**Calculated band gap, volume per atom and density for crystals of two elements**

r2SCAN0 calculations in VASP supplied the band gap, volume per atom and density of the 11 crystals of two elements in the following table.

| crystal | structure | band gap (eV) | volume per atom (Å³) | density (g/cm³) |
|---|---|---|---|---|
| CdTe | zinc blende | 2.5 | 34.90 | 5.710 |
| AgBr | rock salt | 3.1 | 24.21 | 6.440 |
| BaTe | rock salt | 3.2 | 44.08 | 4.991 |
| AgI | zinc blende | 3.4 | 35.57 | 5.481 |
| CaSe | rock salt | 4.0 | 26.13 | 3.782 |
| K2S | antifluorite | 4.2 | 33.84 | 1.803 |
| NaI | CsCl type | 4.4 | 32.98 | 3.773 |
| CaO | P6_3/mmc | 5.5 | 16.37 | 2.845 |
| CsI | CsCl type | 5.9 | 48.92 | 4.409 |
| KI | rock salt | 6.0 | 44.09 | 3.126 |
| SrCl2 | fluorite | 7.7 | 28.30 | 3.101 |

On the whole, the band gap is smaller where the density is higher. An exception is CsI: its density is higher than that of K2S (4.409 g/cm³ against 1.803 g/cm³), yet its band gap is larger (5.9 eV against 4.2 eV). Of the crystals in the table, AgBr has the highest density, at 6.440 g/cm³, and K2S the lowest, at 1.803 g/cm³.